In this section we compare 9 crystals of space group P4/mmm. With rev-vdW-DF2 in CP2K, we calculate their Debye temperature, elastic constant C33, Poisson's ratio and maximum zone-centre phonon frequency without LO shift, which the table lists. These calculations cannot tell whether every crystal here can actually be made. Some exist only on paper.

| crystal | elastic Debye temperature (K) | C33 (GPa) | Poisson's ratio | max. phonon at Γ, no LO shift (cm⁻¹) |
|---|---|---|---|---|
| K3BaSe2I | 173 | 51 | 0.28 | 154 |
| K3BaSe2Br | 186 | 54 | 0.27 | 139 |
| K3BaSe2Cl | 198 | 56 | 0.27 | 161 |
| HfTaGe2 | 292 | 327 | 0.30 | 249 |
| TiAlC2 | 799 | 368 | 0.28 | 602 |
| ZrTiC2 | 783 | 499 | 0.21 | 639 |
| HfNbCN | 606 | 576 | 0.24 | 577 |
| TiNbCN | 818 | 644 | 0.23 | 596 |
| HfTaC2 | 582 | 655 | 0.20 | 639 |

The Poisson's ratio ranges from 0.20 for HfTaC2 up to 0.30 for HfTaGe2. The Poisson's ratio and the elastic constant C33 mostly move in opposite directions: a higher Poisson's ratio usually comes with a lower elastic constant C33. HfTaGe2 does not follow this trend. Its Poisson's ratio is higher than that of K3BaSe2Br (0.30 against 0.27), but its elastic constant C33 is higher (327 GPa against 54 GPa). For the Poisson's ratio, we find a mean of 0.23 among the 5 crystals that contain carbon and a mean of 0.28 among the others.